Computed ionisation energy, band gap and electron affinity for films that contain germanium

The table lists 8 films that contain germanium with their ionisation energy, band gap and electron affinity. All values were calculated with HSE03 in VASP. Relaxation of the structures was done earlier, with PBEsol.

```
crystal           crystal structure             film  ionisation energy (eV)  band gap (eV)  electron affinity (eV)
GeO2(100)                    rutile           11.1 Å                    9.58           3.66                    5.92
Si3GeC2(110)                 C222_1            9.1 Å                    4.88           0.78                    4.10
Ge2SnSe2S(11-20)               P3m1            5.9 Å                    4.63           0.64                    4.00
GeSnTeSe(11-20)                 R3m            4.2 Å                    4.88           1.13                    3.75
Si2Ge(11-20)                   P3m1  7.8 Å, H-capped                    4.98           1.69                    3.29
MgGeN2(100)                  Pna2_1           13.8 Å                    5.49           2.37                    3.11
Si3Ge2Sn(11-20)                P3m1  6.0 Å, H-capped                    5.03           1.93                    3.10
SiGe3(100)                    P-4m2  5.9 Å, H-capped                    4.95           1.98                    2.98
```

At the top of the range in electron affinity is GeO2(100), with 5.92 eV. At the bottom is SiGe3(100), with 2.98 eV. In this table, the band gap and the electron affinity show no clear relation. Of the crystals in the table, 4 contain silicon. They average 3.37 eV in electron affinity. The remaining crystals average 4.20 eV.